The table lists the band gap, mean nearest-neighbour distance and effective hole mass of 8 crystals that contain nitrogen, calculated with PBE in GPAW.

```
crystal               band gap (eV)  mean nearest-neighbour distance (Å)  hole mass (mₑ)
AlIn2N3 (I-4m2)                 0.4                               2.0552             0.2
ScAl2GaN4 (P4mm)                0.8                               2.0301             0.3
HfSi3Ge2N8 (Cm)                 1.4                               1.8860             0.6
SiGe4SnN8 (C2/m)                1.2                               1.9485             0.8
Cs2CdFeSi6N6 (Fm-3m)            1.7                               2.0142             0.8
Hf3Ge3N8 (C2)                   1.7                               1.9120             0.9
Zr3Ge3N8 (C2)                   1.7                               1.9100             1.0
KSbN2O8 (R-3)                   2.3                               1.5529             2.5
```

The band gap ranged from 0.4 eV for AlIn2N3 to 2.3 eV for KSbN2O8. Crystals with a larger effective hole mass mostly showed a larger band gap as well. Against this tendency, the effective hole mass of SiGe4SnN8 (0.8 mₑ) exceeded that of HfSi3Ge2N8 (0.6 mₑ), while the band gap of SiGe4SnN8, at 1.2 eV, was smaller than that of HfSi3Ge2N8, at 1.4 eV.

As is common for PBE, the calculated band gaps were expected to fall below measured values.